The table below lists the estimated Vickers hardness, longitudinal speed of sound and density of 12 crystals that contain arsenic, all calculated with PBEsol in the unnamed code.

<table>
<tr><th>crystal</th><th>structure</th><th>estimated Vickers hardness (GPa)</th><th>longitudinal speed of sound (km/s)</th><th>density (g/cm³)</th></tr>
<tr><td>In6SbAs5</td><td>P3m1</td><td>3.7</td><td>3.900</td><td>5.6</td></tr>
<tr><td>In4SbAsP2</td><td>I-42m</td><td>4.0</td><td>4.173</td><td>5.3</td></tr>
<tr><td>Al2InSb2As</td><td>Cm</td><td>4.3</td><td>4.415</td><td>4.7</td></tr>
<tr><td>GaInSbAs</td><td>R3m</td><td>4.3</td><td>4.049</td><td>5.6</td></tr>
<tr><td>GaInAs2</td><td>P-4m2</td><td>4.9</td><td>4.369</td><td>5.5</td></tr>
<tr><td>AlGa2Sb2As</td><td>C222_1</td><td>5.1</td><td>4.501</td><td>5.1</td></tr>
<tr><td>AlGaInAs3</td><td>P3m1</td><td>5.3</td><td>4.752</td><td>4.9</td></tr>
<tr><td>Ga4SbAs3</td><td>P-43m</td><td>5.8</td><td>4.608</td><td>5.4</td></tr>
<tr><td>Al3GaAs2P2</td><td>Pm</td><td>6.6</td><td>6.265</td><td>3.5</td></tr>
<tr><td>Ga6SbAs2P3</td><td>Pm</td><td>6.8</td><td>5.199</td><td>4.9</td></tr>
<tr><td>AlGa5As3P3</td><td>Cm</td><td>7.1</td><td>5.577</td><td>4.5</td></tr>
<tr><td>AlGa5As3N3</td><td>Pm</td><td>7.8</td><td>5.655</td><td>5.5</td></tr>
</table>

The density runs against the longitudinal speed of sound here. In most pairs of crystals, the one with the higher longitudinal speed of sound has the lower density. Not every pair follows this pattern. Compare AlGa5As3N3 and Al2InSb2As: AlGa5As3N3 has the higher longitudinal speed of sound, 5.655 km/s to 4.415 km/s, and still its density, 5.5 g/cm³, is higher than the 4.7 g/cm³ of Al2InSb2As. Compare AlGa5As3P3 and AlGa5As3N3. Their longitudinal speed of sound is very similar, 5.577 km/s against 5.655 km/s, while the density is 4.5 g/cm³ for AlGa5As3P3 and 5.5 g/cm³ for AlGa5As3N3.